Here we look at 8 hafnium-doped crystals that contain oxygen. Their change in volume per atom, distance to the site's neighbours and gap between filled and empty levels were calculated with PBEsol, using Quantum ESPRESSO, and are collected in the table.

| crystal | crystal structure | defect | change in volume (%) | mean distance to neighbours (Å) | gap between filled and empty levels (eV) |
|---|---|---|---|---|---|
| ZrSiO4 | I4_1/a | Hf-doped, cell of 24 atoms | -0.305 | 2.1871 | 4.3 |
| ZrO2 | rutile | Hf-doped, cell of 24 atoms | -0.243 | 2.0861 | 3.6 |
| ZrCdO3 | R3c | Hf-doped, cell of 30 atoms | -0.240 | 2.0922 | 2.5 |
| Sc2ZnO4 | R3m | Hf-doped, cell of 28 atoms | 0.051 | 2.1434 | 0.0 |
| Na2TaNbO6 | R3 | Hf-doped, cell of 40 atoms | 0.989 | 2.0726 | 0.0 |
| TaAlO4 | Cmmm | Hf-doped, cell of 24 atoms | 1.251 | 2.0573 | 0.0 |
| VMnCuO4 | Cmcm | Hf-doped, cell of 28 atoms | 1.354 | 1.9564 | 0.0 |
| TiO2 | I4_1/amd | Hf-doped, cell of 30 atoms | 2.296 | 2.0473 | 2.2 |

Here the change in volume per atom and the gap between filled and empty levels tend to move in opposite directions. Check Hf-doped TiO2 and Hf-doped Sc2ZnO4 for yourself. Hf-doped TiO2 has the larger change in volume per atom (2.296 %, against 0.051 % for Hf-doped Sc2ZnO4), yet its gap between filled and empty levels (2.2 eV) is larger than that of Hf-doped Sc2ZnO4 (0.0 eV). A mean gap between filled and empty levels of 3.5 eV is found for the 3 crystals that contain zirconium, and one of 0.4 eV for the rest.